## Films that contain platinum: density of states near the Fermi level and surface energy

Here we give calculated density of states near the Fermi level and surface energy for 17 films that contain platinum. All values come from PBEsol runs in VASP 6.6.1.

| crystal | crystal structure | film | DOS within 0.2 eV of the Fermi level (states/eV per atom) | surface energy (J/m²) |
|---|---|---|---|---|
| Pt2Mo(010) | Immm | 7.9 Å | 0.984 | 3.12 |
| Ti2NiPtSi2(010) | P2_1/m | 5.6 Å | 1.001 | 2.65 |
| VPt2(001) | Immm | 8.4 Å | 1.229 | 2.63 |
| NbPt2(001) | Immm | 4.2 Å | 1.034 | 2.62 |
| Ni5Pt(100) | C2/m | 6.1 Å | 1.847 | 2.44 |
| CuPt(11-20) | R-3m | 8.1 Å | 0.825 | 2.28 |
| MnFeNiPt(110) | P4mm | 11.4 Å | 0.817 | 2.28 |
| PdPt(11-20) | R-3m | 6.9 Å | 1.820 | 2.15 |
| FeNi2Pt(110) | Imma | 6.3 Å | 0.973 | 2.11 |
| Pt2SiGe(010) | Pmc2_1 | 12.1 Å | 0.451 | 1.94 |
| PdPtGe2(010) | Pmc2_1 | 6.2 Å | 0.487 | 1.80 |
| Al3Ni2Pt(010) | Cmmm | 18.5 Å | 0.383 | 1.78 |
| PdPtSi2(010) | P2_1/m | 7.1 Å | 0.366 | 1.69 |
| Pd5PtGe3(010) | Amm2 | 11.5 Å | 0.297 | 1.53 |
| PdPtSi(100) | C2/m | 13.1 Å | 0.279 | 1.35 |
| NiPtGe2(010) | P2_1/c | 11.9 Å | 0.354 | 1.24 |
| Li2Pt(11-20) | P6/mmm | 12.5 Å | 0.264 | 0.97 |

In this set, the surface energy is highest for Pt2Mo(010) (3.12 J/m²) and lowest for Li2Pt(11-20) (0.97 J/m²). On the whole, entries whose surface energy is higher also show a higher density of states near the Fermi level. Despite a surface energy of 3.12 J/m², higher than the 2.44 J/m² of Ni5Pt(100), Pt2Mo(010) has a density of states near the Fermi level of 0.984 states/eV per atom, which is lower than the 1.847 states/eV per atom of Ni5Pt(100). Averaged over the 4 entries that contain germanium, the surface energy is 1.63 J/m². For the rest it is 2.16 J/m².